# The mean nearest-neighbour distance, static permittivity and effective electron mass of crystals of space group P4/mmm from calculation

Calculations with PBE in VASP gave the mean nearest-neighbour distance, static permittivity and effective electron mass for 10 crystals of space group P4/mmm, which are tabulated below.

```
crystal    mean nearest-neighbour distance (Å)  static relative permittivity  electron mass (mₑ)
Ba2InAgO4                                2.259                         30.72                 0.3
YBi2ClO4                                 2.414                         29.41                 0.3
K2IBr                                    3.609                         12.20                 0.3
Rb4SeS                                   3.434                          6.58                 0.3
CsRbF2                                   2.972                         10.81                 0.5
Ca6SbPCl6                                2.866                         13.29                 0.5
Ca6AsPCl6                                2.858                         10.89                 0.5
Ca6BiPCl6                                2.869                         15.38                 0.5
CdPbF4                                   2.444                         16.14                 0.5
BaCdF4                                   2.483                         11.72                 0.5
```

The extremes of the static permittivity were 30.72 for Ba2InAgO4 and 6.58 for Rb4SeS. The data showed a general tendency for the mean nearest-neighbour distance to be smaller where the static permittivity was higher. The comparison of Ca6BiPCl6 with BaCdF4 ran counter to this: a static permittivity of 15.38 against 11.72 came with a mean nearest-neighbour distance of 2.869 Å against 2.483 Å, so the mean nearest-neighbour distance of Ca6BiPCl6 was larger. Replacing one element by the next heavier member of its group increased the static permittivity at each step: Ca6AsPCl6 10.89, Ca6SbPCl6 13.29, Ca6BiPCl6 15.38.